### Calculated Young's modulus, elastic constant C44 and minimum optical phonon frequency for crystals that contain oxygen

For 19 crystals that contain oxygen, Young's modulus, elastic constant C44 and minimum optical phonon frequency were calculated with MACE-MPA-0 in MACE, and the table gives the results.

```
crystal,structure,Young's modulus (GPa),C44 (GPa),min. optical phonon at Γ (cm⁻¹)
KHf2TiO6,Fm-3m,200,54.7,-326
NaScZr2O6,Fm-3m,183,47.2,-319
Ba2NbSbO6,P4/mmm,141,44.0,-130
TiO2,rutile,265,109.0,-112
SrCaRu2O6,P4/mmm,133,48.4,-108
InAgGe2O6,R-3,60,0.8,36
CsPd2O3,R-3m,50,11.8,52
Y2CrCoO6,P-6m2,141,76.1,56
In2CuO4,spinel,110,50.6,71
Sr3NbAlO7,I4mm,149,65.3,72
Y6MoO12,R-3,158,67.1,98
NaBiO3,R3c,112,48.1,112
TaSi2BiO8,I-4m2,183,56.8,113
ScAlGa2O6,R-3,230,68.6,121
HfGeN2O,I4mm,110,26.7,130
LuNbSi2O8,I-4m2,231,82.7,136
MgSnO3,R-3,192,66.8,144
MgO,wurtzite,132,55.7,180
HfO2,fluorite,290,59.9,233
```

Of all entries, HfO2 has the highest Young's modulus (290 GPa) and CsPd2O3 the lowest (50 GPa). Broadly, Young's modulus rises with elastic constant C44. The tendency fails for Y2CrCoO6 and KHf2TiO6: elastic constant C44 76.1 GPa against 54.7 GPa, Young's modulus 141 GPa against 200 GPa. The crystal with the higher elastic constant C44, Y2CrCoO6, has the lower Young's modulus. A negative frequency in the table stands for an imaginary mode, which means the structure is unstable as given.